This table reports calculated minimum direct gap, formation energy and effective hole mass for 8 crystals that contain silver. The calculations were made with PBEsol in VASP.

| crystal | structure | minimum direct gap (eV) | formation energy (eV/atom) | hole mass (mₑ) |
|---|---|---|---|---|
| CdAg2SiSe2S2 | C2 | 0.7 | -0.3839 | 0.992 |
| AlGa2Ag3S6 | P31c | 1.2 | -0.5169 | 0.575 |
| Ag2SnCl6 | Fm-3m | 1.5 | -0.5044 | 1.232 |
| NbAg3Se4 | P-43m | 1.8 | -0.3860 | 0.593 |
| MgAg2SiS4 | I-4 | 1.9 | -0.6673 | 1.074 |
| TlAg2I3 | Cmcm | 2.0 | -0.4657 | 0.754 |
| K2LuAgI6 | Fm-3m | 2.2 | -1.2874 | 0.459 |
| Cs2TaAgS4 | Fddd | 2.6 | -1.0886 | 1.591 |

As a tendency, the formation energy and the minimum direct gap run in opposite directions: the crystals whose formation energy is higher mostly have a minimum direct gap that is smaller. NbAg3Se4 does not fit this tendency: its formation energy is higher than that of AlGa2Ag3S6 (-0.3860 eV/atom against -0.5169 eV/atom), yet its minimum direct gap is larger (1.8 eV against 1.2 eV). At -0.3839 eV/atom, the formation energy of CdAg2SiSe2S2 is the highest in the set. The lowest formation energy belongs to K2LuAgI6, with -1.2874 eV/atom. Whether each of these crystals can actually be made is not shown by such calculations. Some are known only on paper.